Calculations with LDA in GPAW gave the band gap and effective electron mass shown below for 8 crystals of three elements. Structures: relaxed in advance with PBEsol, not with the method used for these values. The mean atomic mass is not a calculated result. It follows from the chemical formula.

\begin{tabular}{lrrr}
\hline
crystal & mean atomic mass (u) & band gap (eV) & electron mass (mₑ) \\
\hline
B4AsP3 (I-42m) & 26 & 1.2 & 0.335 \\
AlGa3O6 (Cm) & 33 & 2.6 & 0.275 \\
BeTeO4 (I-4) & 33 & 2.7 & 0.624 \\
NaTaO3 (R-3) & 50 & 4.6 & 1.906 \\
In4GeO8 (C2/m) & 51 & 1.0 & 0.203 \\
HfGeO4 (Pc) & 53 & 3.6 & 0.574 \\
HfGeO4 (Amm2) & 53 & 4.3 & 0.683 \\
Cs2SeCl6 (Fm-3m) & 62 & 2.5 & 0.586 \\
\hline
\end{tabular}

The effective electron mass is largest for NaTaO3, at 1.906 mₑ, and smallest for In4GeO8, at 0.203 mₑ. As a rule, the band gap is larger for the crystals whose effective electron mass is larger. One exception is B4AsP3 against AlGa3O6: B4AsP3 has the larger effective electron mass (0.335 mₑ against 0.275 mₑ), yet its band gap is smaller (1.2 eV against 2.6 eV).